For 7 crystals of space group P-43m that contain nitrogen we calculated the lattice parameter a, density and band gap with PBEsol, running the unnamed code, and the results are summarised below. The mean atomic mass column is derived from the formula and is not a result of the runs.

```
crystal	a (Å)	density (g/cm³)	band gap (eV)	mean atomic mass (u)
ScIn3N4	4.9478	6.11	1.1	55.7
In3BN4	4.6282	6.89	0.0	51.4
ScGa3N4	4.5874	5.33	2.3	38.8
ZnGa3N4	4.5076	5.99	0.0	41.3
ScAl3N4	4.4981	3.32	3.2	22.7
Ga3AlN4	4.4676	5.44	2.3	36.5
ScB3N4	3.9530	3.59	2.8	16.7
```

The band gap generally runs against the density: where one is higher, the other is usually smaller. One exception is ScIn3N4, whose density of 6.11 g/cm³ is higher than the 5.99 g/cm³ of ZnGa3N4, whilst its band gap, 1.1 eV, is larger than 0.0 eV.

The density along ScB3N4 3.59 g/cm³, ScAl3N4 3.32 g/cm³, ScGa3N4 5.33 g/cm³, ScIn3N4 6.11 g/cm³, in which only one element changes down its group, follows no single direction. The highest density belongs to In3BN4 (6.89 g/cm³), the lowest density to ScAl3N4 (3.32 g/cm³). Averaged over the 4 crystals that contain scandium, the density is 4.59 g/cm³. For the others it is 6.11 g/cm³.